**Reading a table of net spin moment per atom and density of states near the Fermi level for crystals that contain lutetium**

We calculated the net spin moment per atom and density of states near the Fermi level of 6 crystals that contain lutetium with LDA (VWN), running the calculations in FLEUR MaX-R8.1. The table gathers the results. Before these calculations, the crystal structures had been relaxed with a different method, PBE.

```
crystal,structure,net moment per atom (μB),DOS within 0.2 eV of the Fermi level (states/eV per atom)
LuFe2B2,I4/mmm,0.50,0.7
Lu2Al3Fe,R-3m,0.28,0.8
LuNi5,P6/mmm,0.22,1.2
LuRu5,P6/mmm,0.00,1.9
SmLuIn2,Heusler,1.50,2.9
TmLuIn2,Heusler,0.29,3.1
```

Plotting net spin moment per atom against density of states near the Fermi level for these crystals would give no clear trend. Of all the crystals listed, SmLuIn2 has the largest net spin moment per atom and LuRu5 the smallest net spin moment per atom, with 1.50 μB and 0.00 μB.